This table holds the band gaps for 6 crystals of space group Cm. None of it is measured: the numbers were computed with PBE, using SIESTA. The crystal structures were relaxed beforehand with PBEsol, not with the method used for these values. Unlike the other columns, the mean atomic mass is simply worked out from the formula.

```
crystal     band gap (eV)  mean atomic mass (u)
Zr2HfNb2N5           0.00                  61.7
Na3LiS6              1.18                  26.8
Si2GeC               0.00                  35.2
Si3GeC4              2.32                  25.6
CoRu                 0.00                  80.0
ScGaO3               2.88                  32.5
```

On the whole, the mean atomic mass goes down as the band gap goes up. Expect some exceptions. An exception to watch for is ScGaO3. Its band gap of 2.88 eV is above the 1.18 eV of Na3LiS6, and still its mean atomic mass (32.5 u) is higher than that of Na3LiS6 (26.8 u).